Crystals of space group I-4m2: minimum optical phonon frequency and mean nearest-neighbour distance

This table lists the minimum optical phonon frequency and mean nearest-neighbour distance of 13 crystals of space group I-4m2. We calculate all values with MACE-MPA-0 in MACE.

```
crystal    min. optical phonon at Γ (cm⁻¹)  mean nearest-neighbour distance (Å)
GaPbBiTe4                             -118                               2.9640
Ga2GeTe4                               -61                               2.8125
AlGa2Bi3                                46                               2.7688
GaGeSbSe4                              -77                               2.7279
NbAl2Pt                                111                               2.7078
TaAl2Ni                                111                               2.6816
TiSnSe4                                -94                               2.5751
MgHg4S5                                 22                               2.5615
CaNiAuP2                                13                               2.5180
SiGe2                                   91                               2.4249
MnMoN                                  125                               2.0423
Zn2CuO3                                 87                               1.9943
HfVO4                                 -173                               1.9887
```

The mean nearest-neighbour distance ranges from 1.9887 Å for HfVO4 to 2.9640 Å for GaPbBiTe4. We see no clear link between the minimum optical phonon frequency and the mean nearest-neighbour distance across this table. In the table of phonon frequencies, the minus sign denotes an imaginary frequency. A structure with an imaginary frequency is not stable as it stands.